# Band gap, maximum zone-centre phonon frequency without LO shift and mean nearest-neighbour distance of crystals with the zinc-blende structure

Here are 19 crystals with the zinc-blende structure, each with its band gap, maximum zone-centre phonon frequency without LO shift and mean nearest-neighbour distance. The numbers come from calculations with PBE, run in Quantum ESPRESSO.

| crystal | band gap (eV) | max. phonon at Γ, no LO shift (cm⁻¹) | mean nearest-neighbour distance (Å) |
|---|---|---|---|
| BeO | 6.9 | 703.26 | 1.655 |
| AlN | 3.3 | 642.72 | 1.906 |
| MgO | 3.5 | 479.13 | 1.998 |
| AlAs | 1.5 | 346.40 | 2.483 |
| GaP | 1.6 | 345.60 | 2.385 |
| ScP | 1.6 | 312.25 | 2.566 |
| TiGe | 0.2 | 243.99 | 2.530 |
| ScAs | 1.6 | 240.37 | 2.648 |
| TaGe | 0.0 | 231.83 | 2.534 |
| PtGe | 0.0 | 221.00 | 2.434 |
| InAs | 0.0 | 200.15 | 2.679 |
| HfGe | 0.2 | 197.09 | 2.646 |
| GaBi | 0.0 | 168.73 | 2.794 |
| TlF | 3.2 | 138.71 | 2.662 |
| AgCl | 1.3 | 121.08 | 2.624 |
| PbTe | 0.6 | 100.76 | 3.173 |
| AgI | 1.3 | 90.35 | 2.869 |
| TlBr | 2.9 | 70.57 | 3.240 |
| TlI | 2.7 | 59.42 | 3.437 |

- The maximum zone-centre phonon frequency without LO shift and the mean nearest-neighbour distance mostly pull in opposite directions. A higher maximum zone-centre phonon frequency without LO shift usually comes with a smaller mean nearest-neighbour distance.
- Compare ScP with PtGe. The maximum zone-centre phonon frequency without LO shift is 312.25 cm⁻¹ for ScP and 221.00 cm⁻¹ for PtGe. The mean nearest-neighbour distance is 2.566 Å for ScP and 2.434 Å for PtGe. So ScP has the higher maximum zone-centre phonon frequency without LO shift but the larger mean nearest-neighbour distance.
- InAs and AgCl also go against the trend. InAs has the higher maximum zone-centre phonon frequency without LO shift, at 200.15 cm⁻¹ against 121.08 cm⁻¹. Yet its mean nearest-neighbour distance of 2.679 Å is larger than the 2.624 Å of AgCl.
- The mean nearest-neighbour distance spans a range from 1.655 Å for BeO to 3.437 Å for TlI.